Each row is one of 15 crystals that contain indium, and the columns give the bulk modulus and effective electron mass. The numbers are calculated, using PBE as implemented in the unnamed plane-wave code.

```
crystal             bulk modulus (GPa)  electron mass (mₑ)
In2AsO5 (P-1)                     73.9               0.539
ScInSi2O7 (C2)                   153.2               0.532
LuInCu2O4 (P-3m1)                120.2               0.472
ScInO3 (R32)                     162.6               0.350
Al3InO6 (R3)                     200.0               0.348
ScIn3O6 (R3)                     156.1               0.263
Al3GaIn4O12 (R3)                 165.9               0.245
AlGa2InO6 (R3)                   184.3               0.238
Zn2AlGaIn2O8 (R3m)               159.0               0.220
LuGaIn2O6 (P-6m2)                148.3               0.204
ScInN2 (P3m1)                    129.9               0.203
Al3GaIn2N6 (P3m1)                159.3               0.167
ZnAlInSe4 (I-4)                   33.6               0.155
Y2ScInN4 (I4/mmm)                161.2               0.122
GaIn2P3 (Cm)                      63.7               0.062
```

The bulk modulus spans from 33.6 GPa for ZnAlInSe4 up to 200.0 GPa for Al3InO6. Knowing the effective electron mass of a crystal here doesn't let you guess its bulk modulus. There is no clear pattern between them. In2AsO5 (0.539 mₑ) and ScInSi2O7 (0.532 mₑ) are close in effective electron mass. In bulk modulus they are clearly apart, at 73.9 GPa and 153.2 GPa.

One caution: from calculations like these we cannot tell whether all of these crystals can be made, and some of them exist only on paper.